Table of formation energy, lattice parameter a and lattice parameter b for crystals of space group P2_1/m

The following values of formation energy, lattice parameter a and lattice parameter b for 6 crystals of space group P2_1/m are calculated, not measured. The calculations used optB86b-vdW as implemented in VASP 6.6.1. The mean atomic mass is not a calculated result but follows directly from the formula.

```
crystal,mean atomic mass (u),formation energy (eV/atom),a (Å),b (Å)
TaVO5,45,-2.7137,3.9209,3.729
TaVS5,56,-0.7143,5.8346,4.387
Pt2SiGe,123,-0.5597,5.7296,3.669
Pd2SiGe,78,-0.4945,5.7156,3.510
Ni2SiGe,55,-0.4105,5.2818,3.396
Co2SiGe,55,-0.3721,5.3370,3.051
```

Where the mean atomic mass is higher, the lattice parameter a is usually larger too, although the relation is not strict. Pt2SiGe and TaVS5 run against this trend. The mean atomic mass of Pt2SiGe is higher (123 u versus 56 u), while its lattice parameter a is smaller (5.7296 Å versus 5.8346 Å).